## Layer spacing and mean nearest-neighbour distance of sheets that contain molybdenum

Listed here are 7 sheets that contain molybdenum with their layer spacing and mean nearest-neighbour distance, as calculated with PET-OMat-S+D3(BJ) in UPET.

| crystal | form | layer spacing (Å) | mean nearest-neighbour distance (Å) |
|---|---|---|---|
| Mo2TeSe3 | 2 layers | 6.57 | 2.5592 |
| MoTe4Br | 2 layers | 6.38 | 2.7535 |
| Mo3TeSeS4 | 3 layers | 6.38 | 2.4439 |
| MoSe2 | turned 180°, Se over a hollow | 6.35 | 2.5269 |
| Mo2TeSeS2 | 2 layers | 6.34 | 2.4757 |
| W2MoS6 | 3 layers | 6.14 | 2.4037 |
| MoS2 | 3 layers | 6.10 | 2.3979 |

I see a general tendency for the mean nearest-neighbour distance to be larger in crystals whose layer spacing is larger. Compare Mo3TeSeS4 and MoSe2. Although the layer spacing of Mo3TeSeS4 (6.38 Å) is larger than that of MoSe2 (6.35 Å), the mean nearest-neighbour distance of Mo3TeSeS4 (2.4439 Å) is smaller than that of MoSe2 (2.5269 Å). No crystal here exceeds the mean nearest-neighbour distance of MoTe4Br, which is 2.7535 Å, and none falls below that of MoS2, which is 2.3979 Å.